For 11 crystals of space group F-43m, I calculated minimum direct gap and effective electron mass with PBEsol in GPAW, and the table collects them. For the structures themselves, a prior relaxation with PBE was used. Mean atomic masses are taken from the formulas rather than calculated.

<table>
<tr><th>crystal</th><th>minimum direct gap (eV)</th><th>electron mass (mₑ)</th><th>mean atomic mass (u)</th></tr>
<tr><td>MgZnIn4O8</td><td>1.4</td><td>0.195</td><td>48</td></tr>
<tr><td>MgGa4CdO8</td><td>2.1</td><td>0.223</td><td>39</td></tr>
<tr><td>KNaNbSbO6</td><td>2.3</td><td>0.346</td><td>37</td></tr>
<tr><td>MgZnGa4O8</td><td>2.7</td><td>0.239</td><td>35</td></tr>
<tr><td>BaCaYTaO6</td><td>3.3</td><td>0.588</td><td>54</td></tr>
<tr><td>MgSc4ZnO8</td><td>3.5</td><td>0.532</td><td>28</td></tr>
<tr><td>TiSiO4</td><td>4.2</td><td>3.717</td><td>23</td></tr>
<tr><td>BaCaYPO6</td><td>4.3</td><td>0.914</td><td>39</td></tr>
<tr><td>ZnSO4</td><td>4.3</td><td>0.505</td><td>27</td></tr>
<tr><td>ZrSiO4</td><td>5.0</td><td>0.672</td><td>31</td></tr>
<tr><td>SiCO4</td><td>5.9</td><td>0.624</td><td>17</td></tr>
</table>

Of all entries, SiCO4 shows the largest minimum direct gap, 5.9 eV, and MgZnIn4O8 the smallest, 1.4 eV. Crystals with a larger effective electron mass mostly have a larger minimum direct gap as well, though not in every case. Not every crystal follows the trend. For TiSiO4 the effective electron mass is 3.717 mₑ, larger than the 0.624 mₑ of SiCO4, and still its minimum direct gap (4.2 eV) is smaller than that of SiCO4 (5.9 eV). Splitting the table, the 3 crystals that contain silicon average 5.0 eV in minimum direct gap, and the others 3.0 eV.